Below are the volume per atom and formation energy of 11 crystals of space group Pmmm. All values come from calculations with LDA in SIESTA 5.4.2.

```
crystal,volume per atom (Å³),formation energy (eV/atom)
TaWO4,11.05,-2.760
Sc2ZrAs2S2,20.21,-1.521
Mg2Cd2TeS3,20.41,-0.934
Al3NiRu2,12.46,-0.723
Al3CoRu2,12.37,-0.652
Pb8Se7S,27.80,-0.607
Ta3WC4,10.61,-0.520
VPdPt,13.70,-0.468
AlIn3AsP3,19.82,-0.092
Ta3Nb5,17.20,-0.001
InAg3Se2,24.64,0.323
```

Among these crystals, Pb8Se7S has the largest volume per atom, at 27.80 Å³, while Ta3WC4 has the smallest, at 10.61 Å³. For these crystals, knowing the volume per atom says little about the formation energy. Averaged over the 3 crystals that contain sulfur, the volume per atom comes to 22.81 Å³. For the others the mean is 15.23 Å³.

Densities here may be slightly too high, since LDA usually gives volumes slightly smaller than measured.